For 15 sheets that contain oxygen, we calculated the band gap and energy above the bulk with rev-vdW-DF2, using Quantum ESPRESSO. The results are given below.

| crystal | form | band gap (eV) | energy above the bulk (J/m²) |
|---|---|---|---|
| CoSO | single layer | 0.0 | 0.64 |
| AlBCO | 5 layers | 0.0 | 0.50 |
| WMoBr4O4 | 2 layers | 0.9 | 0.12 |
| AlGaO3 | single layer | 1.5 | 0.65 |
| CdPb3O4 | 2 layers | 1.3 | 0.32 |
| ZnPtO2 | 3 layers | 0.7 | 0.52 |
| ReWO6 | single layer | 0.0 | 0.35 |
| CuPbO2 | 2 layers | 0.0 | 0.64 |
| HfSnO3 | 2 layers | 2.6 | 0.19 |
| ZrSO | 3 layers | 0.0 | 0.71 |
| CdH2O2 | 4 layers | 1.7 | 0.50 |
| CuSnO2 | 3 layers | 0.0 | 0.29 |
| MgH2O2 | 3 layers | 3.0 | 0.49 |
| MoSnO5 | single layer | 2.5 | 0.40 |
| PdWO4 | single layer | 0.0 | 0.34 |

Across these crystals, the band gap does not follow the energy above the bulk in any clear way. The 3 crystals that contain tungsten have a mean energy above the bulk of 0.27 J/m², compared with 0.49 J/m² for the others.